Here we give the maximum atomic spin moment and band gap for 8 crystals that contain bismuth. These are calculated values, obtained with RPBE in Quantum ESPRESSO. The crystal structures used here had been relaxed beforehand with PBE. The mean atomic mass column needs no calculation, since it is fixed by the formula of each crystal. Band gaps calculated with RPBE are usually smaller than measured ones.

```
crystal    structure  max. spin moment of an atom (μB)  mean atomic mass (u)  band gap (eV)
Mn2InBiO6         R3                               3.5                    53           0.00
NaRu2BiO6         R3                               1.1                    53           0.00
Mn2BiSbO6         R3                               3.4                    54           0.00
AlFeBi2O6       Amm2                               3.6                    60           1.20
AlFeBi2O6         R3                               3.7                    60           1.09
ScFeBi2O6         Cm                               3.6                    61           0.85
TiFeBi2O6       Amm2                               3.2                    62           0.19
FeRuBi2O6         Cm                               3.5                    67           0.00
```

Averaged over the 5 crystals that contain iron, the band gap is 0.67 eV. For the remaining crystals the mean is 0.00 eV. There is a general trend for the band gap and the maximum atomic spin moment to rise together, although it does not hold for every crystal. The trend has exceptions. TiFeBi2O6 has a larger band gap than Mn2InBiO6 (0.19 eV against 0.00 eV), yet its maximum atomic spin moment, 3.2 μB, is smaller than that of Mn2InBiO6, 3.5 μB.